**Calculated lattice parameter a, formation energy and density of crystals of space group P6/mmm that contain silicon**

For 16 crystals of space group P6/mmm that contain silicon, the table gives the lattice parameter a, formation energy and density as calculated with PBE in GPAW 26.7.0.

```
crystal     a (Å)  formation energy (eV/atom)  density (g/cm³)
LaRu3Si2     5.69                      -0.613            8.158
LaZn3Si2     5.65                      -0.178            5.855
CaZrIr6Si4   5.50                      -0.708           11.934
CaZrRh6Si4   5.48                      -0.821            7.444
MgZrIr6Si4   5.47                      -0.561           11.979
LaFe3Si2     5.32                      -0.406            6.643
CaZrNi6Si4   5.10                      -0.604            6.035
ZrFe6Si6     4.90                      -0.490            6.105
HfFe6Si6     4.89                      -0.471            7.032
TiFe6Si6     4.86                      -0.454            5.802
TaFe6Si6     4.85                      -0.399            7.190
FeSi         4.85                      -0.297            5.300
WSi2         4.34                       0.343            9.416
Si2Sn        4.24                       0.437            4.775
CoSi2        4.17                       0.320            5.068
LuSi2        4.10                      -0.406            6.980
```

The table shows a tendency for formation energy to fall where lattice parameter a rises. Compare LaZn3Si2 with ZrFe6Si6: LaZn3Si2 has the larger lattice parameter a, 5.65 Å against 4.90 Å, while its formation energy of -0.178 eV/atom is higher than the -0.490 eV/atom of ZrFe6Si6.

LaRu3Si2 shows the largest lattice parameter a in the table, at 5.69 Å, while LuSi2 has the smallest, at 4.10 Å. For the 3 crystals that contain lanthanum, the mean lattice parameter a is 5.55 Å. For all others it is 4.83 Å.

Volumes from PBE tend to come out slightly larger than measured ones, which makes the densities slightly too low.